The work function and density of states near the Fermi level of films with (001) faces from calculation

The table lists the work function and density of states near the Fermi level of 6 films with (001) faces. I calculated all values with vdW-DF-cx in VASP 6.6.1. I took the structures from an earlier relaxation with PBE.

| crystal | crystal structure | film | work function (eV) | DOS within 0.2 eV of the Fermi level (states/eV per atom) |
|---|---|---|---|---|
| CrGeTe2(001) | Pnnm | 8.2 Å | 4.5 | 0.26 |
| W(001) | bcc | 14.3 Å | 4.4 | 0.78 |
| RhGe(001) | Pnma | 13.0 Å | 4.6 | 0.45 |
| Ni(001) | fcc | 8.8 Å | 5.1 | 1.78 |
| CoNi3Si4(001) | P2_1/m | 7.7 Å | 5.2 | 0.46 |
| TaNb2C3(001) | Immm | 4.8 Å | 4.1 | 0.65 |

There is no clear trend linking the work function to the density of states near the Fermi level in these results. The work function is largest for CoNi3Si4(001) (5.2 eV) and smallest for TaNb2C3(001) (4.1 eV).